Calculated values: band gaps of crystals of space group Pm

Below are 9 crystals of space group Pm with their band gaps. The values come from calculations with HSE06, run in VASP 6.6.1. The crystal structures used here were relaxed beforehand with r2SCAN. The mean atomic mass is fixed by the formula. It is not an output of the calculations.

| crystal | mean atomic mass (u) | band gap (eV) |
|---|---|---|
| GaAl3N4 | 25.84 | 4.95 |
| Si3CN4 | 19.04 | 1.97 |
| TaNbO5 | 50.55 | 3.01 |
| TaNb2PO10 | 39.84 | 2.89 |
| Sc3In2As3N8 | 43.83 | 1.36 |
| Sc3Al3B2N8 | 21.84 | 3.21 |
| InGeSnSb3Te8 | 120.87 | 0.00 |
| Cu3AgP4Se4 | 61.52 | 0.00 |
| Si4Ge11Sn | 64.37 | 0.66 |

The 4 crystals that contain nitrogen have a mean band gap of 2.87 eV. The rest average 1.31 eV. Where the band gap is larger, the mean atomic mass is mostly lower. An exception is GaAl3N4. It has a larger band gap than Si3CN4 (4.95 eV and 1.97 eV), yet a higher mean atomic mass (25.84 u and 19.04 u).